Crystals of space group P3m1: mean nearest-neighbour distance and density

The values in the following table, the mean nearest-neighbour distance and density of 15 crystals of space group P3m1, were obtained from PET-OMat-S calculations in UPET.

| crystal | mean nearest-neighbour distance (Å) | density (g/cm³) |
|---|---|---|
| Si3Sn | 2.436 | 3.52 |
| Mg4SiSnO8 | 1.879 | 3.78 |
| Li2CuBr2Cl | 2.588 | 3.87 |
| Si4Ge3Sn | 2.443 | 3.98 |
| AlGa3P2N2 | 2.071 | 4.22 |
| Be2CdHgS4 | 2.255 | 4.74 |
| Ga4SbAs3 | 2.519 | 5.12 |
| Mg4ZnHgAs4 | 2.699 | 5.13 |
| Ga4As3N | 2.294 | 5.19 |
| ZrV5CN5 | 2.079 | 6.39 |
| Hf2Si3C5 | 1.965 | 6.56 |
| TiPbAsN | 2.330 | 7.13 |
| Al6NiPt3 | 2.505 | 8.52 |
| CoCu | 2.478 | 8.97 |
| In4Co3Au | 2.624 | 9.26 |

Of the crystals in the table, In4Co3Au has the highest density, at 9.26 g/cm³, while Si3Sn has the lowest, at 3.52 g/cm³. Sorting the crystals by density leaves their mean nearest-neighbour distance without any recognisable pattern. A mean density of 3.76 g/cm³ belongs to the 3 crystals that contain tin, and one of 6.26 g/cm³ to all the others.